## Computed surface energy and mean nearest-neighbour distance of films with (101) faces

Below are the surface energy and mean nearest-neighbour distance of 8 films with (101) faces, all calculated with SevenNet-l3i5 using SevenNet.

\begin{tabular}{lrrrr}
\hline
crystal & crystal structure & film & surface energy (J/m²) & mean nearest-neighbour distance (Å) \\
\hline
NiRuSi4(101) & P4/mmm & 9.6 Å & 1.152 & 2.342 \\
MgTaNbO6(101) & P-42\_1m & 8.4 Å & 0.976 & 1.922 \\
CuO(101) & P4\_2/mmc & 10.1 Å & 0.604 & 1.891 \\
W2B(101) & I4/mcm & 3.6 Å & 3.901 & 2.117 \\
BaFe2P2(101) & I4/mmm & 10.8 Å & 1.035 & 2.402 \\
TiO2(101) & P4\_2/mnm & 5.0 Å & 0.734 & 1.809 \\
SnO2(101) & rutile & 10.7 Å & 1.399 & 2.052 \\
NaBi(101) & P4/mmm & 8.5 Å & 0.266 & 3.321 \\
\hline
\end{tabular}

Across the table, the mean nearest-neighbour distance and the surface energy vary without a clear pattern between them.